# Summary: substitution energy and distance to the site's neighbours of bismuth-doped crystals that contain selenium

I calculated the substitution energy and distance to the site's neighbours of 12 bismuth-doped crystals that contain selenium with r2SCAN+D3(BJ), using the unnamed plane-wave code, and the values are collected below.

| crystal | crystal structure | defect | substitution energy (eV) | mean distance to neighbours (Å) |
|---|---|---|---|---|
| WMoSeS3 | P3m1 | Bi-doped, cell of 24 atoms | 6.00 | 2.6240 |
| Ga4Te3Se | P-3m1 | Bi-doped, cell of 48 atoms | 1.53 | 2.6720 |
| GeSe2 | I-42d | Bi-doped, cell of 48 atoms | 1.27 | 2.7192 |
| NbWSe4 | P-6m2 | Bi-doped, cell of 24 atoms | 3.98 | 2.7691 |
| WSeS | P-6m2 | Bi-doped, cell of 24 atoms | 2.64 | 2.8590 |
| MoTeSe | P-6m2 | Bi-doped, cell of 24 atoms | 1.39 | 2.8627 |
| TaSe2 | R3m | Bi-doped, cell of 24 atoms | 1.88 | 2.9573 |
| HfSe2 | CdI2 type | Bi-doped, cell of 27 atoms | 3.18 | 2.9913 |
| Hf2TeSeS2 | P3m1 | Bi-doped, cell of 24 atoms | 1.56 | 3.0526 |
| ZrSnSe2S2 | P2/m | Bi-doped, cell of 24 atoms | 1.62 | 3.0664 |
| NbSe2 | P6_3/mmc | Bi-doped, cell of 54 atoms | 1.87 | 3.0944 |
| Zr2TeSe2S | P3m1 | Bi-doped, cell of 48 atoms | 1.43 | 3.2216 |

The substitution energy ranges from 1.27 eV for Bi-doped GeSe2 to 6.00 eV for Bi-doped WMoSeS3. I find no clear link between the distance to the site's neighbours and the substitution energy in this set. Split by whether they contain tungsten, the crystals give mean substitution energies of 4.21 eV (the 3 that do) and 1.75 eV (the rest). The pure elements serve as the reference for exchanged atoms, and all defects are neutral.